Computed density and mean nearest-neighbour distance of selected crystals of three elements

The following values of the density and mean nearest-neighbour distance refer to 8 crystals of three elements and were obtained from PET-OMat-S calculations performed with UPET. Unlike the other columns, the mean atomic mass is obtained from the formula alone and not from the calculations.

| crystal | mean atomic mass (u) | density (g/cm³) | mean nearest-neighbour distance (Å) |
|---|---|---|---|
| MgPt2W (P4/mmm) | 149.58 | 15.8 | 2.79 |
| HfSiO4 (I4_1/a) | 45.10 | 7.6 | 1.74 |
| KTlO2 (R-3m) | 68.87 | 7.0 | 2.46 |
| AlFe2B2 (Cmmm) | 32.06 | 5.9 | 2.00 |
| NaAuF4 (I4/mcm) | 49.33 | 5.5 | 2.05 |
| In4SbAs3 (P3m1) | 100.73 | 5.3 | 2.71 |
| HgSnS2 (P-4m2) | 95.86 | 5.2 | 2.67 |
| CaAl2S4 (spinel) | 31.75 | 2.5 | 2.50 |

Of all entries, the mean nearest-neighbour distance is largest for MgPt2W and smallest for HfSiO4, the values being 2.79 Å and 1.74 Å respectively. A tendency can be seen for the mean atomic mass to be higher in those crystals whose mean nearest-neighbour distance is larger. CaAl2S4 and HfSiO4 illustrate that the relation is not strict: CaAl2S4 has the larger mean nearest-neighbour distance of the two (2.50 Å against 1.74 Å), yet the lower mean atomic mass (31.75 u against 45.10 u).